Listed are 12 crystals that contain cobalt and their mean nearest-neighbour distance, maximum atomic spin moment and density. The calculations used PBE and were carried out in VASP. No calculation lies behind the mean atomic mass. It follows directly from the formula.

| crystal | structure | mean atomic mass (u) | mean nearest-neighbour distance (Å) | max. spin moment of an atom (μB) | density (g/cm³) |
|---|---|---|---|---|---|
| Fe3CoNi2B6 | Amm2 | 34 | 1.96 | 1.041 | 7.12 |
| LiCo6N4 | P-6m2 | 38 | 2.02 | 0.805 | 7.40 |
| Co5CuAg6 | P3m1 | 84 | 2.63 | 1.858 | 9.52 |
| Al6CoPt5 | Cmmm | 100 | 2.58 | 0.804 | 11.54 |
| Co5Ru | P-3m1 | 66 | 2.48 | 1.670 | 9.53 |
| Fe2CoNi2Pt3 | R3m | 109 | 2.55 | 2.847 | 13.67 |
| La2CoCuSb4 | P-4m2 | 111 | 2.92 | 1.013 | 7.39 |
| CoNiPd2O4 | C2/m | 49 | 1.94 | 0.707 | 7.61 |
| FeCoPd | P3m1 | 74 | 2.50 | 2.810 | 9.39 |
| Mn3CoNi4 | Cmmm | 57 | 2.51 | 3.414 | 7.97 |
| Mn2Co3Ni3 | P4mm | 58 | 2.50 | 2.930 | 8.61 |
| Co3Cu | Cu3Au type | 60 | 2.51 | 1.709 | 8.92 |

The mean nearest-neighbour distance ranges from 1.94 Å for CoNiPd2O4 to 2.92 Å for La2CoCuSb4. Where the mean atomic mass is higher, the mean nearest-neighbour distance is mostly larger too. Not every crystal fits. Co5Ru has the higher mean atomic mass (66 u, against 57 u for Mn3CoNi4) but the smaller mean nearest-neighbour distance (2.48 Å, against 2.51 Å).

PBE typically overestimates volumes slightly. As a result, the densities are slightly lower than measured.